**Calculated minimum optical phonon frequency, mean nearest-neighbour distance, band gap and maximum zone-centre phonon frequency without LO shift of crystals that contain oxygen**

Calculated values of minimum optical phonon frequency, mean nearest-neighbour distance, band gap and maximum zone-centre phonon frequency without LO shift for 7 crystals that contain oxygen are collected in the table. The calculations used r2SCAN in VASP 6.6.1.

```
crystal,structure,min. optical phonon at Γ (cm⁻¹),mean nearest-neighbour distance (Å),band gap (eV),"max. phonon at Γ, no LO shift (cm⁻¹)"
VBO3,R-3c,251,1.51,0.35,1193
Fe3PO7,R3m,52,1.74,1.24,1047
AlWO4,Cmmm,157,1.90,0.00,891
WO2,rutile,130,1.97,0.00,722
InP2BrO4,P4/mmm,-463,2.14,0.00,604
Sr6GeO8,Fm-3m,74,2.27,2.04,494
LaClO,P4/nmm,117,2.65,4.59,465
```

The two orders mirror each other completely: the first crystal by mean nearest-neighbour distance is the last by maximum zone-centre phonon frequency without LO shift, and so on down the list. The mean nearest-neighbour distance is largest for LaClO (2.65 Å) and smallest for VBO3 (1.51 Å). Negative values in the table of phonon frequencies are to be read as imaginary frequencies, and they show that the structure is not stable in this form.